Crystals of space group P-3m1: band gap on the k-point mesh and formation energy

For 7 crystals of space group P-3m1 I computed the band gap on the k-point mesh and formation energy using PBE+U as implemented in VASP 6.6.1. The values are collected below. A gap below 0.1 eV counts as zero.

| crystal | gap on the k-point mesh (eV) | formation energy (eV/atom) |
|---|---|---|
| Sr5Cr5O14 | 0.0 | −2.640 |
| CoCu2O2F | 0.0 | −1.011 |
| CrAl2F9 | 3.9 | −3.594 |
| Rb3VMn2O8 | 0.0 | −1.832 |
| BaV2Zn2O8 | 3.6 | −2.389 |
| EuPt6B4 | 0.0 | −0.425 |
| Eu3Tl4Si6 | 0.0 | 0.009 |

In this set the formation energy is lowest for CrAl2F9 (−3.594 eV/atom) and highest for Eu3Tl4Si6 (0.009 eV/atom). On the whole, the formation energy is lower where the band gap on the k-point mesh is larger. An exception I find is BaV2Zn2O8, whose band gap on the k-point mesh (3.6 eV) is larger than that of Sr5Cr5O14 (0.0 eV) while its formation energy (−2.389 eV/atom) is higher than that of Sr5Cr5O14 (−2.640 eV/atom).

I cannot tell from these calculations whether every one of these crystals can be made. Some are known only on paper.